For 8 point defects in crystals that contain cobalt, the table gives the change in volume per atom and distance to the site's neighbours, as calculated with PBE in the unnamed plane-wave code.

| crystal | crystal structure | defect | change in volume (%) | mean distance to neighbours (Å) |
|---|---|---|---|---|
| FeCoPd2 | Pmmm | Ga-doped, cell of 32 atoms | 0.394 | 2.72 |
| Co3NiSi8 | I4/mmm | Cu-doped, cell of 48 atoms | 0.464 | 2.40 |
| Co3IrSi4 | R3 | Au-doped, cell of 32 atoms | 1.164 | 2.66 |
| LuGa5Co | P4/mmm | Sn-doped, cell of 28 atoms | 1.912 | 2.61 |
| CoNi4Si10 | Immm | Zn-doped, cell of 30 atoms | 3.119 | 2.48 |
| Co3Ni2Si10 | C2/m | Au-doped, cell of 30 atoms | 3.464 | 2.53 |
| CoPdO2 | R-3m | P-doped, cell of 28 atoms | 3.678 | 2.09 |
| LiCoO2 | R-3m | 6.25% Pb, +2% biaxial strain in the (0001) plane | 3.714 | 2.31 |

The distance to the site's neighbours is largest for Ga-doped FeCoPd2 (2.72 Å) and smallest for P-doped CoPdO2 (2.09 Å). In most cases, the crystal with the larger change in volume per atom has the smaller distance to the site's neighbours. Counterexample: Sn-doped LuGa5Co and Cu-doped Co3NiSi8. Change in volume per atom: 1.912 % and 0.464 %. Distance to the site's neighbours: 2.61 Å and 2.40 Å. So Sn-doped LuGa5Co has the larger change in volume per atom and yet the larger distance to the site's neighbours.